Below are the change in volume per atom, maximum gap near the Fermi level, maximum atomic spin moment and distance to the site's neighbours of 6 point defects in crystals that contain oxygen. The values come from LDA calculations done in the unnamed plane-wave code, not from measurement.

| crystal | crystal structure | defect | change in volume (%) | max. gap near the Fermi level (eV) | max. spin moment of an atom (μB) | mean distance to neighbours (Å) |
|---|---|---|---|---|---|---|
| BaSrTiSnO6 | F-43m | La-doped, cell of 40 atoms | -0.45 | 3.45 | 0.158 | 2.727 |
| CaMoO4 | I4_1/a | 25% Ta | -0.33 | 3.15 | 0.115 | 1.860 |
| ZrHfO4 | P-4m2 | 3.12% N | 0.38 | 3.06 | 0.481 | 2.422 |
| ScAlGaInO6 | R3 | Zn-doped, cell of 40 atoms | 1.21 | 3.01 | 0.118 | 2.040 |
| ZrGeO4 | F222 | 5% P, +1.5% biaxial strain in the (110) plane | 2.96 | 1.09 | 0.095 | 2.471 |
| HfMnO3 | R3c | In-doped, cell of 40 atoms | 1.80 | 0.57 | 3.803 | 2.327 |

At the top of the range in distance to the site's neighbours sits La-doped BaSrTiSnO6 with 2.727 Å, and at the bottom CaMoO4 with 25% Ta with 1.860 Å. The distance to the site's neighbours does not follow the maximum gap near the Fermi level in any clear way in this set.